### Results for point defects in crystals that contain oxygen: change in volume per atom, gap between filled and empty levels and distance to the site's neighbours

The table that follows gives calculated values of change in volume per atom, gap between filled and empty levels and distance to the site's neighbours for 10 point defects in crystals that contain oxygen. All calculations were run in the unnamed code with r2SCAN.

```
crystal    crystal structure                      defect  change in volume (%)  gap between filled and empty levels (eV)  mean distance to neighbours (Å)
Ca3GeO                 Pm-3m  Sb-doped, cell of 40 atoms                 0.533                                      0.00                             3.39
BaTiO3                   R3m  Cs-doped, cell of 35 atoms                 1.573                                      0.00                             2.94
LaAlO3                  R-3c  Lu-doped, cell of 40 atoms                −0.810                                      4.65                             2.64
HfO2                  P2_1/c  Ce-doped, cell of 24 atoms                 3.261                                      2.28                             2.27
Na2BiSbO4                 C2   N-doped, cell of 32 atoms                 0.176                                      0.74                             2.24
Al2O3                   Pbcn  Er-doped, cell of 40 atoms                 3.608                                      3.46                             2.20
SrTiO3      cubic perovskite  Gd-doped, cell of 40 atoms                 4.505                                      0.00                             2.12
La2ScInO6             P2_1/c  Zr-doped, cell of 40 atoms                 0.202                                      0.00                             2.11
CdSbO3                    R3  Ga-doped, cell of 40 atoms                −1.471                                      0.00                             2.10
SiO2                    C2/c  Ge-doped, cell of 24 atoms                 2.092                                      5.92                             1.73
```

Across these crystals, distance to the site's neighbours and gap between filled and empty levels appear to vary independently of one another.